Mean nearest-neighbour distance, transverse speed of sound and elastic constant C11 of crystals of space group P-6m2

The mean nearest-neighbour distance, transverse speed of sound and elastic constant C11 shown here were calculated for 15 crystals of space group P-6m2 with UPET 0.3.1 at the PET-OMAD-S level.

```
crystal     mean nearest-neighbour distance (Å)  transverse speed of sound (km/s)  C11 (GPa)
HfGaHg                                   2.7560                              1.75      162.8
BaAgAs                                   2.9021                              2.02      106.0
Al2CuAg                                  2.6103                              2.27      144.7
Hf2Be2AlSb                               2.4757                              2.64      196.7
La2Be3P4                                 2.2866                              2.91       98.0
TiWSi2                                   2.5712                              2.98      201.4
NiRh3                                    2.5736                              3.10      468.6
Ti2IN                                    2.3667                              3.55      275.4
Zr3WN4                                   2.2011                              3.83      452.9
W3Mo5N8                                  2.1473                              3.90      545.2
NbW2CN2                                  2.1845                              3.90      584.1
HfTi2NbN4                                2.1475                              4.04      472.5
ZrMoC2                                   2.2041                              4.38      477.2
HfTi7S8                                  2.4539                              4.42      237.7
TiNb2N3                                  2.1808                              4.85      507.5
```

Crystals with higher elastic constants C11 mostly have higher transverse speeds of sound as well. The trend does not always hold. W3Mo5N8 has a higher elastic constant C11 than HfTi7S8 (545.2 GPa against 237.7 GPa), yet its transverse speed of sound is lower: 3.90 km/s compared with 4.42 km/s. The 3 crystals that contain niobium have a mean transverse speed of sound of 4.26 km/s, the others one of 3.15 km/s.